Table of calculated volume per atom, density and formation energy: crystals that contain carbon

Using UPET with PET-OMat-S, we calculated the volume per atom, density and formation energy of 12 crystals that contain carbon. The table summarizes the values.

\begin{tabular}{lrrr}
\hline
crystal & volume per atom (Å³) & density (g/cm³) & formation energy (eV/atom) \\
\hline
TaNb2C3 (Amm2) & 11.7 & 9.52 & -0.1675 \\
TaMo2CN2 (P3m1) & 10.6 & 10.83 & -0.5479 \\
Si2PbC3 (P3m1) & 13.0 & 6.38 & 0.5399 \\
Mn3In2Re3C2 (P-4m2) & 13.5 & 12.00 & 0.1757 \\
Ti3GeC2 (P6\_3/mmc) & 12.4 & 5.36 & -0.8879 \\
Zr4Nb2C3N3 (P3m1) & 12.1 & 7.18 & -1.2096 \\
Mn6Hg2CN (P4/mmm) & 13.0 & 9.66 & -0.0407 \\
Cu3CS (Amm2) & 12.2 & 6.37 & 0.5120 \\
SiGe4C3 (P-43m) & 14.5 & 5.09 & 0.5360 \\
VMnC (I-4m2) & 10.5 & 6.24 & -0.2087 \\
GePb3C2 (I-4m2) & 23.6 & 8.41 & 1.1301 \\
Nb4C3 (R-3m) & 12.7 & 7.60 & -0.5182 \\
\hline
\end{tabular}

- The volume per atom ranges from 10.5 Å³ for VMnC to 23.6 Å³ for GePb3C2.
- The formation energy and the volume per atom mostly move in the same direction. A crystal with a higher formation energy usually also has a larger volume per atom.
- Comparing TaNb2C3 with Ti3GeC2 shows an exception. The formation energy of TaNb2C3 is higher (-0.1675 eV/atom against -0.8879 eV/atom), while its volume per atom is smaller (11.7 Å³ against 12.4 Å³).
- Of the crystals in the table, 3 contain germanium. Their mean volume per atom is 16.8 Å³, while the remaining crystals average 12.1 Å³.